For 9 crystals that contain cadmium, I calculated the band gaps with rev-vdW-DF2 in VASP 6.6.1, and the results are in the table below. All structures had been relaxed beforehand with PBE. Keep in mind that the mean atomic mass comes from the formula, not from the calculations.

```
crystal     structure  mean atomic mass (u)  band gap (eV)
GaCd6Bi          R-3m                 119.1          0.000
ZnCd2Te3         P3m1                 112.2          0.438
Cd2TeSe          P3m1                 107.8          0.000
Cd2Hg2SeS3        R3m                 100.1          0.000
Cd6SnSe7       I4/mmm                  96.1          0.000
Cd3SeS2          P3m1                  80.1          0.526
MgCd2SnO4        Pmm2                  54.0          0.898
Cd4B3SbO10         Cm                  42.4          1.712
KScCd2F8           Cm                  38.4          3.502
```

Where the mean atomic mass is higher, the band gap tends to be smaller. Compare ZnCd2Te3 with Cd6SnSe7. The mean atomic mass of ZnCd2Te3 is higher (112.2 u against 96.1 u), and still its band gap of 0.438 eV is larger than that of Cd6SnSe7, which is 0.000 eV.